## Density and mean nearest-neighbour distance of crystals that contain bismuth: calculated values

Listed below are 17 crystals that contain bismuth with their density and mean nearest-neighbour distance, calculated in UPET at the PET-OMat-S level. Unlike the other columns, the mean atomic mass comes directly from the formula.

| crystal | structure | density (g/cm³) | mean nearest-neighbour distance (Å) | mean atomic mass (u) |
|---|---|---|---|---|
| IrBi2 | P2_1/c | 13.1 | 2.7506 | 203 |
| GaPb6Bi | R-3m | 10.2 | 3.3847 | 190 |
| InAu4Bi | R3 | 14.4 | 2.9140 | 185 |
| InBi | Pmmn | 8.8 | 3.1567 | 162 |
| SrHfBi2Sb4 | P4/mmm | 8.5 | 3.2715 | 146 |
| BiSe | NiAs type | 8.5 | 3.0928 | 144 |
| NiBi | NiAs type | 11.4 | 2.6634 | 134 |
| GaInBiSb | R3m | 6.1 | 2.8053 | 129 |
| Ru4BiP | P4mm | 10.9 | 2.3881 | 107 |
| LiBiSe2 | R-3m | 6.3 | 2.8831 | 93 |
| V4AlPd2Bi | Cm | 8.6 | 2.5367 | 82 |
| TaGePbBiO6 | F-43m | 8.2 | 2.2220 | 77 |
| WBiO4 | I4_1/a | 9.1 | 1.9940 | 76 |
| BaSrBi2O6 | Cm | 7.3 | 2.2745 | 74 |
| BiF3 | Fm-3m | 9.2 | 2.4962 | 66 |
| AlBiO3 | R3m | 8.2 | 1.9575 | 57 |
| RbV2BiO6 | I-42m | 6.7 | 2.0970 | 49 |

The mean nearest-neighbour distance is largest for GaPb6Bi, at 3.3847 Å, and smallest for AlBiO3, at 1.9575 Å. The mean nearest-neighbour distance and the mean atomic mass tend to rise together: where the mean nearest-neighbour distance is larger, the mean atomic mass is mostly higher as well. SrHfBi2Sb4 and IrBi2 depart from this tendency. The mean nearest-neighbour distance of SrHfBi2Sb4 is larger (3.2715 Å against 2.7506 Å), but its mean atomic mass is lower (146 u against 203 u).